Point defects in crystals that contain iridium compared by change in volume per atom and distance to the site's neighbours

Using GPAW and PBEsol, I worked out the change in volume per atom and distance to the site's neighbours of 19 point defects in crystals that contain iridium. The results are gathered in the table.

| crystal | crystal structure | defect | change in volume (%) | mean distance to neighbours (Å) |
|---|---|---|---|---|
| Co3Ir | P-6m2 | 25% Mn | -2.694 | 2.55 |
| BaGa6Ir | P4/mmm | La-doped, cell of 32 atoms | -1.529 | 3.40 |
| Co2Ir | P-3m1 | 25% Ni, −0.8% biaxial strain in the (0001) plane | -1.284 | 2.56 |
| YAlIr | Imma | 25% Zn | -0.668 | 2.66 |
| LuIr | CsCl type | 6.25% Sc | -0.652 | 2.83 |
| LiGa2Ir | Heusler | Si-doped, cell of 32 atoms | -0.408 | 2.54 |
| BaIn2AgIr | I4mm | Zn-doped, cell of 25 atoms | -0.403 | 2.83 |
| BaIr2P2 | I4/mmm | S-doped, cell of 25 atoms | -0.170 | 2.47 |
| IrSn2 | fluorite | 6.25% Sb | 0.154 | 2.73 |
| Al3CuIr2Ru2 | I-4m2 | 16.7% Ge | 0.205 | 2.56 |
| ZrIr2MoSi2 | Pmn2_1 | Pt-doped, cell of 24 atoms | 0.267 | 2.46 |
| PdIrSi2 | Pmn2_1 | 25% Zn | 0.298 | 2.64 |
| Ta2NbIr | Heusler | 25% Pd | 0.460 | 2.79 |
| ScIr2 | cubic Laves | Lu-doped, cell of 24 atoms | 0.570 | 3.09 |
| GaIr | CsCl type | Ag-doped, cell of 32 atoms | 0.794 | 2.64 |
| LiBeCuIr | F-43m | Pt-doped, cell of 32 atoms | 0.993 | 2.41 |
| NiIrAs | P4/nmm | 25% Cu | 1.484 | 2.61 |
| CoIrSi4 | P4/mmm | Au-doped, cell of 24 atoms | 1.800 | 2.55 |
| ZnIr2B2 | I4/mmm | Au-doped, cell of 25 atoms | 2.255 | 2.78 |

In this table I find no clear connection between the change in volume per atom and the distance to the site's neighbours.